Listed here are 8 films that contain titanium with their mean nearest-neighbour distance and surface energy, as calculated with MACE-MPA-0 in MACE 0.3.16.

| crystal | crystal structure | film | mean nearest-neighbour distance (Å) | surface energy (J/m²) |
|---|---|---|---|---|
| TiCoSi(100) | Pnma | 6.1 Å | 2.32 | 2.76 |
| ZrTiO4(001) | P2_1 | 15.2 Å | 1.99 | 2.08 |
| Ti2Ni(111) | antifluorite | 16.9 Å | 2.50 | 1.39 |
| TiVO4(100) | Pmn2_1 | 4.4 Å | 1.79 | 1.32 |
| TiSi(010) | Cmmm | 8.2 Å | 2.61 | 1.23 |
| TiO(10-10) | P-62m | 7.1 Å | 2.00 | 1.16 |
| TiNiGe2(100) | Pmn2_1 | 3.9 Å | 2.46 | 1.06 |
| TiO2(001) | Pbcn | 9.8 Å | 1.84 | 0.77 |

The mean nearest-neighbour distance ranges from 1.79 Å for TiVO4(100) to 2.61 Å for TiSi(010). Between mean nearest-neighbour distance and surface energy there is no evident link in these data.